The table covers 9 manganese-doped crystals. For each one it lists the distance to the site's neighbours, change in volume per atom and density of states near the Fermi level, as calculated in VASP with PBE.

```
crystal,crystal structure,defect,mean distance to neighbours (Å),change in volume (%),DOS within 0.4 eV of the Fermi level (states/eV per atom)
Hf2TiC3,P-3m1,"Mn-doped, cell of 24 atoms",2.20,-1.038,0.2
TaWMo2,Heusler,"Mn-doped, cell of 32 atoms",2.74,-0.857,0.5
V6FeNi,Pm-3,"Mn-doped, cell of 32 atoms",2.60,0.178,1.0
FeB4,Pnnm,"Mn-doped, cell of 40 atoms",2.14,0.168,0.3
CuS2,Pa-3,"Mn-doped, cell of 24 atoms",2.34,-0.880,0.5
AlNi,CsCl type,"Mn-doped, cell of 32 atoms",2.52,0.104,0.5
AlCo,CsCl type,"Mn-doped, cell of 32 atoms",2.46,0.376,0.5
Ta,bcc,"Mn-doped, cell of 32 atoms",2.77,-1.256,1.2
Mo,bcc,"Mn-doped, cell of 32 atoms",2.74,-0.591,0.7
```

The distance to the site's neighbours runs from 2.14 Å for Mn-doped FeB4 up to 2.77 Å for Mn-doped Ta. On the whole, distance to the site's neighbours and density of states near the Fermi level move in the same direction here. Crystals with a larger distance to the site's neighbours mostly show a higher density of states near the Fermi level. A counterexample is Mn-doped TaWMo2, which has a larger distance to the site's neighbours than Mn-doped V6FeNi (2.74 Å against 2.60 Å) and still a density of states near the Fermi level that is lower (0.5 states/eV per atom against 1.0 states/eV per atom).